### Calculated distance to the site's neighbours and change in volume per atom of point defects in crystals that contain vanadium

For 7 point defects in crystals that contain vanadium, we calculated the distance to the site's neighbours and change in volume per atom with MACE-MPA-0, using MACE. The results are collected in the table below.

```
crystal	crystal structure	defect	mean distance to neighbours (Å)	change in volume (%)
VB2	P6/mmm	25% W	2.3386	2.951
ZrV2	cubic Laves	12.5% Hf	3.0661	-0.300
VTl3Se4	I-43m	As-doped, cell of 32 atoms	2.3483	-0.483
VRu	CsCl type	12.5% Mn	2.6355	0.591
V5S4	I4/m	C-doped, cell of 27 atoms	2.1517	-1.811
HfVO4	Pmn2_1	Bi-doped, cell of 24 atoms	2.3180	7.631
NbVN2	Pmm2	12.5% Sb	2.3303	1.304
```

Among these crystals, ZrV2 with 12.5% Hf has the largest distance to the site's neighbours, 3.0661 Å, and C-doped V5S4 the smallest, 2.1517 Å. Within this table, the distance to the site's neighbours and the change in volume per atom show no clear relation. The distance to the site's neighbours hardly distinguishes VB2 with 25% W from Bi-doped HfVO4, with 2.3386 Å and 2.3180 Å. Their changes in volume per atom, however, are 2.951 % and 7.631 %.